## Band gaps for a set of crystals that contain calcium

For 7 crystals that contain calcium, the band gaps given here were calculated with LDA, using the unnamed code. Unlike the other columns, the mean atomic mass comes from the formula alone and not from the calculations.

<table>
<tr><th>crystal</th><th>structure</th><th>band gap (eV)</th><th>mean atomic mass (u)</th></tr>
<tr><td>CaC2</td><td>C2/m</td><td>1.9</td><td>21</td></tr>
<tr><td>CaF2</td><td>Pnma</td><td>8.0</td><td>26</td></tr>
<tr><td>CaTiO3</td><td>Cmcm</td><td>2.2</td><td>27</td></tr>
<tr><td>CaTiO3</td><td>I4/mcm</td><td>2.4</td><td>27</td></tr>
<tr><td>CaO</td><td>zinc blende</td><td>3.3</td><td>28</td></tr>
<tr><td>CaWO4</td><td>I4_1/a</td><td>4.1</td><td>48</td></tr>
<tr><td>CaPd2As2</td><td>I4/mmm</td><td>0.0</td><td>81</td></tr>
</table>

CaF2 shows the largest band gap in the table (8.0 eV), while the smallest belongs to CaPd2As2 (0.0 eV). The band gap does not follow the mean atomic mass in any clear way here.